Calculation record: formation energy and density of crystals of space group P3m1

The table lists the calculated formation energy and density of 11 crystals of space group P3m1. All values were obtained with optB88-vdW in CP2K.

| crystal | formation energy (eV/atom) | density (g/cm³) |
|---|---|---|
| Zr2WSnSe8 | -0.8147 | 6.145 |
| W4TeSe4S3 | -0.6228 | 8.423 |
| Zr2MoSnS8 | -1.1707 | 4.146 |
| Al3Ga2InAs6 | -0.4393 | 4.385 |
| Ge2SeS3 | -0.2595 | 4.185 |
| AlInSbAs | -0.2627 | 4.679 |
| Zn3PbTe4 | -0.3817 | 5.598 |
| NbSnSe3S | -0.4709 | 5.596 |
| SiSn7C8 | 1.0972 | 5.855 |
| TaVN2 | -1.2184 | 9.415 |
| GaInAsN | 0.1047 | 5.659 |

Of all entries, TaVN2 has the highest density (9.415 g/cm³) and Zr2MoSnS8 the lowest density (4.146 g/cm³). In this set, the formation energy does not follow the density in any clear way.